### Table of minimum direct gaps for crystals of space group Ibam

For 8 crystals of space group Ibam, the minimum direct gaps were computed with HSE06@PBE using GPAW 26.7.0, and the results are given in the table. Structural relaxation preceded the calculations and was carried out with PBE. Values of the mean atomic mass come from the chemical formula alone and are not outputs of the calculations.

```
crystal     mean atomic mass (u)  minimum direct gap (eV)
Sr2I2O                        89                     4.40
K2NaGaAs2                     53                     1.41
Sr2SCl2                       56                     4.17
Ba2I2O                       109                     4.48
K2NaGaP2                      39                     2.01
K2CdAu4S4                    101                     3.02
KAuS5                         57                     2.70
Na2CdAu4S4                    98                     2.55
```

Values of the minimum direct gap extend from 4.48 eV in the case of Ba2I2O to 1.41 eV in the case of K2NaGaAs2. There is a general tendency for the minimum direct gap to be larger when the mean atomic mass is higher.

The tendency does not hold for Na2CdAu4S4 and Sr2SCl2: Na2CdAu4S4 has the higher mean atomic mass of the two, 98 u against 56 u, but its minimum direct gap, 2.55 eV, is smaller than that of Sr2SCl2, 4.17 eV. A similar mean atomic mass, 56 u for Sr2SCl2 and 57 u for KAuS5, does not imply a similar minimum direct gap here, since the values are 4.17 eV and 2.70 eV.